We calculated maximum shift of a host atom, outward shift of the neighbours and gap between filled and empty levels for 7 point defects in crystals that contain tellurium. All values come from PBE calculations carried out in VASP 6.6.1.

\begin{tabular}{lrrrrr}
\hline
crystal & crystal structure & defect & max. shift of a host atom (Å) & mean outward shift of neighbours (Å) & gap between filled and empty levels (eV) \\
\hline
HgZnTe2 & P-4m2 & Te vacancy, cell of 31 atoms & 0.89 & -0.099 & 0.692 \\
Cu2HgSiTe4 & I-42m & Si-on-Cu antisite, cell of 32 atoms & 0.63 & 0.176 & 0.000 \\
Sn3TeSe2 & Immm & Sn vacancy (site 2 of 2), cell of 29 atoms & 0.18 & 0.054 & 0.000 \\
Zn4HgTe5 & R3m & Hg-on-Te antisite (site 1 of 5), cell of 30 atoms & 0.14 & 0.071 & 0.000 \\
Bi2TeSe2 & – & Se-on-Te antisite, sheet, cell of 35 atoms & 0.09 & -0.090 & 0.998 \\
BiSbTe3 & – & Sb-on-Bi antisite, sheet, cell of 20 atoms & 0.08 & -0.056 & 0.713 \\
MgTe & rock salt & Mg vacancy, cell of 53 atoms & 0.08 & 0.078 & 0.000 \\
\hline
\end{tabular}

Of the crystals in the table, 3 contain mercury. Their mean maximum shift of a host atom is 0.55 Å, against 0.11 Å for the others. In this table, maximum shift of a host atom and gap between filled and empty levels show no clear relation to each other.